Using SIESTA at the optB88-vdW level, we calculated the mean nearest-neighbour distance, lattice parameter c and density of states near the Fermi level of 12 crystals of the WC type. The results are tabulated below.

| crystal | mean nearest-neighbour distance (Å) | c (Å) | DOS within 0.2 eV of the Fermi level (states/eV per atom) |
|---|---|---|---|
| TaN | 2.239 | 2.9028 | 0.035 |
| NbN | 2.242 | 2.8925 | 0.117 |
| TaP | 2.548 | 3.3413 | 0.157 |
| BN | 1.830 | 2.2555 | 0.227 |
| CuAg | 2.748 | 4.4420 | 0.302 |
| NbP | 2.560 | 3.3525 | 0.353 |
| WP | 2.483 | 3.2292 | 0.402 |
| MoP | 2.476 | 3.2140 | 0.413 |
| AgPd | 2.842 | 4.7097 | 0.491 |
| WN | 2.210 | 2.9128 | 0.527 |
| MoN | 2.195 | 2.8619 | 0.572 |
| TaC | 2.277 | 2.8817 | 0.831 |

There is a broad tendency for a larger mean nearest-neighbour distance to go with a larger lattice parameter c. Compare TaC with WN: the former has the larger mean nearest-neighbour distance, at 2.277 Å against 2.210 Å, but its lattice parameter c of 2.8817 Å is smaller than the 2.9128 Å of WN.